**Table of minimum direct gaps for crystals that contain tin**

This page collects calculated minimum direct gaps for 9 crystals that contain tin. The calculations were carried out in VASP 6.6.1 at the HSE06 level. The crystal structures had been relaxed with PBE+D3(BJ) before these calculations. The mean atomic mass column is obtained from the formula alone, not from the calculations.

| crystal | structure | mean atomic mass (u) | minimum direct gap (eV) |
|---|---|---|---|
| ZrSnSe4 | P-3m1 | 87.64 | 1.584 |
| Pt3SnS8 | P-3m1 | 80.04 | 0.844 |
| GeSn2Se6 | R-3 | 87.10 | 1.104 |
| MgSnO2 | I4mm | 43.75 | 3.021 |
| Hf2TiSnS8 | P2/m | 65.00 | 1.365 |
| PtSnS4 | P2/m | 73.67 | 1.724 |
| HfSnS4 | P3m1 | 70.91 | 2.560 |
| HfSnO4 | P-3m1 | 60.20 | 3.889 |
| PtSnSe2S2 | Pm | 89.31 | 1.121 |

Crystals with a higher mean atomic mass tend to have a smaller minimum direct gap. This does not hold for every pair. ZrSnSe4 has a higher mean atomic mass than Pt3SnS8 (87.64 u against 80.04 u), but a larger minimum direct gap (1.584 eV against 0.844 eV). Another exception is given by PtSnS4 and Hf2TiSnS8. The higher mean atomic mass is found for PtSnS4 (73.67 u against 65.00 u), but its minimum direct gap of 1.724 eV is larger than the 1.365 eV of Hf2TiSnS8. A mean minimum direct gap of 2.605 eV is found for the 3 crystals that contain hafnium, compared with 1.566 eV for the rest.